# Change in volume per atom, substitution energy and distance to the site's neighbours of point defects in crystals that contain strontium: calculated values

For 8 point defects in crystals that contain strontium, the change in volume per atom, substitution energy and distance to the site's neighbours were computed with PET-MAD-S 1.6 in UPET 0.3.1, and the results appear in the table.

```
crystal     crystal structure                                                               defect  change in volume (%)  substitution energy (eV)  mean distance to neighbours (Å)
SrLi2GeS4               I-42m  Al-doped, +0.8% biaxial strain in the (001) plane, cell of 32 atoms                 0.063                    -1.044                            2.239
Sr3LaSi8                  R32                                           Ge-doped, cell of 24 atoms                 0.773                    -0.100                            2.465
SrAl2Si2                P-3m1                                           Ge-doped, cell of 30 atoms                -0.060                     0.866                            2.519
BaSrIn2O5                  Cc                                           La-doped, cell of 36 atoms                -0.742                    -1.311                            2.646
BaSrZrGeO6              F-43m                                            K-doped, cell of 40 atoms                -0.909                     3.715                            2.846
SrAg4SbAs                 R3m                                           Te-doped, cell of 28 atoms                 1.913                    -0.426                            2.942
SrGe2               CdI2 type                                           La-doped, cell of 27 atoms                -0.381                    -0.147                            3.131
SrAg4Sb2                 R-3m                                           Bi-doped, cell of 28 atoms                 0.563                     0.368                            3.138
```

The highest substitution energy belonged to K-doped BaSrZrGeO6 (3.715 eV), the lowest to La-doped BaSrIn2O5 (-1.311 eV). Knowing the distance to the site's neighbours of a crystal here said little about its substitution energy.